For 8 crystals that contain oxygen, I calculated the volume per atom and Poisson's ratio with BLYP in SIESTA, and the results are in the table below.

| crystal | volume per atom (Å³) | Poisson's ratio |
|---|---|---|
| ZnO (zinc blende) | 12.76 | 0.335 |
| Zn4SO3 (P-43m) | 14.65 | 0.331 |
| Zn2SO (P-4m2) | 16.75 | 0.330 |
| Zn4S3O (P-43m) | 19.09 | 0.299 |
| LaGa2BiO6 (R3) | 13.10 | 0.276 |
| WO3 (ReO3 type) | 14.46 | 0.274 |
| NaTaO3 (cubic perovskite) | 12.85 | 0.255 |
| WO3 (P4/nmm) | 14.77 | 0.254 |

The Poisson's ratio and the volume per atom don't seem to be related in any clear way here. Of all the crystals here, Zn4S3O has the largest volume per atom (19.09 Å³) and ZnO the smallest (12.76 Å³). Since BLYP usually gives slightly larger volumes than measured, the densities come out slightly too low.